**Films with (110) faces: minimum direct gap, surface energy, electron affinity and ionisation energy**

Here, 14 films with (110) faces are listed with their minimum direct gap, surface energy, electron affinity and ionisation energy. Each value was computed with PBE in Quantum ESPRESSO 7.5.

| crystal | crystal structure | film | minimum direct gap (eV) | surface energy (J/m²) | electron affinity (eV) | ionisation energy (eV) |
|---|---|---|---|---|---|---|
| TiO2(110) | C2/m | 7.2 Å | 2.94 | 0.528 | 4.474 | 7.3 |
| SiS2(110) | I-42d | 14.0 Å | 2.51 | 0.558 | 4.296 | 6.8 |
| LiAgF2(110) | I-42d | 7.3 Å | 2.12 | 0.281 | 4.185 | 6.3 |
| ZnBeO2(110) | I-42d | 4.6 Å | 2.77 | 1.046 | 3.530 | 6.2 |
| ZnS(110) | zinc blende | 15.4 Å | 2.23 | 0.416 | 3.844 | 6.1 |
| AlCuS2(110) | I-42d | 3.8 Å | 2.76 | 0.383 | 3.312 | 5.9 |
| CdSe(110) | zinc blende | 8.8 Å | 1.33 | 0.261 | 4.393 | 5.7 |
| LiInTe2(110) | I-42d | 13.8 Å | 1.61 | 0.280 | 4.000 | 5.6 |
| In2AsP(110) | I-42d | 4.3 Å | 1.67 | 0.407 | 3.575 | 5.2 |
| AlSb(110) | zinc blende | 8.8 Å | 1.29 | 0.538 | 4.071 | 4.9 |
| LaSO(110) | Cmce | 10.9 Å | 1.93 | 0.817 | 1.896 | 3.7 |
| RbAu(110) | CsCl type | 11.9 Å | 0.94 | 0.149 | 2.656 | 3.6 |
| CsH(110) | CsCl type | 8.2 Å | 2.50 | 0.156 | 0.788 | 2.8 |
| Ca3BN3(110) | P4/mmm | 10.1 Å | 0.81 | 0.577 | 2.026 | 2.8 |

The table spans values of the electron affinity from 0.788 eV to 4.474 eV. The top value is found for TiO2(110). The bottom value is found for CsH(110). When the electron affinity is larger, the ionisation energy is usually higher too. The trend does not hold for AlSb(110) and ZnBeO2(110). AlSb(110) has an electron affinity of 4.071 eV, while ZnBeO2(110) has 3.530 eV. However, AlSb(110) has an ionisation energy of 4.9 eV, which is lower than the 6.2 eV of ZnBeO2(110). Likewise, CdSe(110) and LiAgF2(110) go against the tendency. The electron affinity is larger for CdSe(110) (4.393 eV) than for LiAgF2(110) (4.185 eV). The ionisation energy of CdSe(110) (5.7 eV) is nevertheless lower than that of LiAgF2(110) (6.3 eV).